For each of 13 crystals of space group C2/m, the table gives density, minimum optical phonon frequency and maximum zone-centre phonon frequency without LO shift. Values are results of r2SCAN calculations carried out with the unnamed code.

| crystal | density (g/cm³) | min. optical phonon at Γ (cm⁻¹) | max. phonon at Γ, no LO shift (cm⁻¹) |
|---|---|---|---|
| Pb5SeS4 | 7.6 | 29.46 | 217.2 |
| In2Se3 | 5.6 | -49.95 | 228.3 |
| Zn3SnO4 | 6.6 | -136.88 | 496.9 |
| Y2Si2S7 | 2.8 | -154.13 | 534.2 |
| Si | 2.2 | 98.68 | 542.2 |
| Sc3In2N5 | 6.1 | 117.52 | 593.9 |
| YAlN2 | 4.8 | -71.63 | 733.7 |
| BaW2O6 | 7.3 | 82.87 | 768.8 |
| HfSn3O8 | 7.5 | 97.29 | 770.5 |
| LaMg2TaO6 | 5.7 | -114.41 | 810.3 |
| Ca2Nb2O7 | 3.6 | 81.00 | 879.3 |
| ThCN | 8.4 | 92.83 | 1897.8 |
| MgC2 | 2.2 | 153.02 | 1948.2 |

No clear relation between the density and the maximum zone-centre phonon frequency without LO shift is apparent in this table. A negative value in this table stands for an imaginary phonon frequency and means that the structure is unstable in this form.